# Table of band gaps for crystals that contain silver

This entry collects the band gaps of 13 crystals that contain silver. The values are results of r2SCAN+D3(BJ) calculations performed with GPAW 26.7.0. These calculations start from structures that had been relaxed with r2SCAN. The values of mean atomic mass are taken from the formula of each crystal and were not calculated.

```
crystal,structure,band gap (eV),mean atomic mass (u)
Ag2Pb,antifluorite,0.000,141
Ag4TeSe5,I4/m,0.000,95
InCu3Ag2Sn2,Pm,0.000,95
In2Ag3Au3,P-6m2,0.000,143
Ag2O,Pn-3m,0.241,77
Ba2AgSb,Heusler,0.425,126
Ag2SnPbO4,P-6m2,0.429,76
InAgBr4,P2_1/c,1.031,90
RbIn2AgBr8,P-1,1.277,89
K4Ag2AsP,Amm2,1.458,60
K2AgAs,Cmcm,1.476,65
AgHgAsS3,Cc,1.507,80
RbAgO,I4/mmm,1.855,70
```

The mean atomic mass generally decreases as the band gap increases. Where the band gap is larger, the mean atomic mass is for the most part lower. The tendency does not hold for InAgBr4 and Ag2O. With a band gap of 1.031 eV, InAgBr4 lies above Ag2O at 0.241 eV, yet the mean atomic mass of InAgBr4 is higher, with 90 u against 77 u. Of the crystals listed, 3 contain arsenic. Their mean band gap is 1.480 eV, compared with 0.526 eV for the others. A similar band gap, 0.425 eV for Ba2AgSb and 0.429 eV for Ag2SnPbO4, is accompanied here by a distinct difference in mean atomic mass, 126 u as compared with 76 u.